The table lists gap between filled and empty levels and maximum atomic spin moment for 15 point defects in crystals that contain nitrogen. All values were calculated with HSE06 in VASP. All crystal structures come from an earlier relaxation with PBE.

| crystal | crystal structure | defect | gap between filled and empty levels (eV) | max. spin moment of an atom (μB) |
|---|---|---|---|---|
| CdGeAsN | P3m1 | Ge vacancy, cell of 35 atoms | 0.0 | 0.70 |
| B2AsN | P-4m2 | N vacancy, cell of 31 atoms | 0.0 | 0.09 |
| YScAlN3 | P3m1 | Al vacancy, cell of 23 atoms | 0.0 | 0.38 |
| GaInN2 | P3m1 | Ga vacancy (site 3 of 3), cell of 35 atoms | 0.3 | 0.53 |
| Al2InN3 | Cm | In vacancy (site 1 of 2), cell of 35 atoms | 0.4 | 0.52 |
| GaIn2N3 | P3m1 | In vacancy (site 3 of 4), cell of 35 atoms | 0.4 | 0.55 |
| Al3GaIn2N6 | P3m1 | In vacancy (site 2 of 2), cell of 35 atoms | 0.5 | 0.54 |
| Al3GaInN5 | R3m | Pb-doped, cell of 40 atoms | 0.5 | 0.29 |
| Sc3AlIn2N6 | P3m1 | In vacancy (site 2 of 2), cell of 35 atoms | 0.9 | 0.62 |
| AlIn2N3 | Cmc2_1 | Al vacancy, cell of 23 atoms | 0.9 | 0.57 |
| ScAl3N4 | Pm-3m | Si-doped, cell of 32 atoms | 1.0 | 0.17 |
| Li4IN | R-3m | 6.25% Ni | 1.5 | 0.87 |
| Ge3N4 | I-43d | N interstitial, cell of 29 atoms | 1.7 | 0.35 |
| Si3N4 | P6_3/m | 6.25% C | 2.0 | 0.39 |
| Zr3Ge3N8 | R3 | C-doped, cell of 28 atoms | 2.1 | 0.43 |

The maximum atomic spin moment and the gap between filled and empty levels show no clear relation in this table. No crystal here exceeds Li4IN with 6.25% Ni in maximum atomic spin moment, at 0.87 μB. None falls below the N vacancy in B2AsN, at 0.09 μB.